# Calculated densities of states near the Fermi level, crystals that contain nickel

We calculate densities of states near the Fermi level for 9 crystals that contain nickel with HSE06, running the unnamed code, and list the results below. Before these calculations, another method, PBEsol, relaxes the crystal structures. The mean atomic mass follows from the formula of each crystal and is no output of the calculations.

```
crystal	structure	DOS within 0.2 eV of the Fermi level (states/eV per atom)	mean atomic mass (u)
MnNi	CsCl type	0.124	56.82
FeNi3	Cu3Au type	0.230	57.98
LaNiPO	P4/nmm	0.235	61.14
Al3Ni5	Cmmm	0.236	46.80
AlCo3Ni4	P2/m	0.271	54.82
Co3Ni4Pt	P2/m	0.297	75.83
Mn2NiS4	C2/m	0.354	42.40
Zr2TiNiSi4	Pm	0.372	50.17
FeNiPd2	P4/mmm	0.484	81.84
```

The density of states near the Fermi level is highest for FeNiPd2 (0.484 states/eV per atom) and lowest for MnNi (0.124 states/eV per atom). We find no clear link between the mean atomic mass and the density of states near the Fermi level for these crystals.